The table lists the density of states near the Fermi level and energy above the bulk of 16 sheets that contain titanium, calculated with PBE+D3(BJ) in VASP.

| crystal | form | DOS within 0.2 eV of the Fermi level (states/eV per atom) | energy above the bulk (J/m²) |
|---|---|---|---|
| TiS2 | 4 layers | 0.162 | 0.569 |
| TiPBr | 2 layers | 0.194 | 0.353 |
| TiSnSeS3 | 2 layers | 0.202 | 0.408 |
| TiPdMoS6 | single layer | 0.228 | 0.572 |
| TiPtTeSe3 | 2 layers | 0.243 | 0.519 |
| TiSe2 | 2 layers | 0.284 | 0.593 |
| ZrTiTe2N | single layer | 0.401 | 0.590 |
| TiMo3Te8 | single layer | 0.431 | 0.699 |
| TiPS3 | single layer | 0.437 | 0.434 |
| TiGePTe2 | 2 layers | 0.449 | 0.593 |
| TiTe2 | 5 layers | 0.486 | 0.692 |
| TiBrO | single layer | 0.530 | 0.333 |
| TiMoS4 | 2 layers | 0.543 | 0.593 |
| TiMoSe4 | 2 layers | 0.551 | 0.580 |
| Ti2Br3Cl3 | single layer | 0.751 | 0.244 |
| Ti5AlI2 | single layer | 1.019 | 0.436 |

Of all entries, TiMo3Te8 reaches the highest energy above the bulk (0.699 J/m²), while Ti2Br3Cl3 shows the lowest (0.244 J/m²). Sorting by density of states near the Fermi level leaves the energy above the bulk without a recognizable pattern. Averaged over the 3 crystals that contain bromine, the energy above the bulk is 0.310 J/m², compared with 0.560 J/m² for the rest. The density of states near the Fermi level hardly separates TiMo3Te8 (0.431 states/eV per atom) from TiPS3 (0.437 states/eV per atom), while the energy above the bulk does: 0.699 J/m² against 0.434 J/m².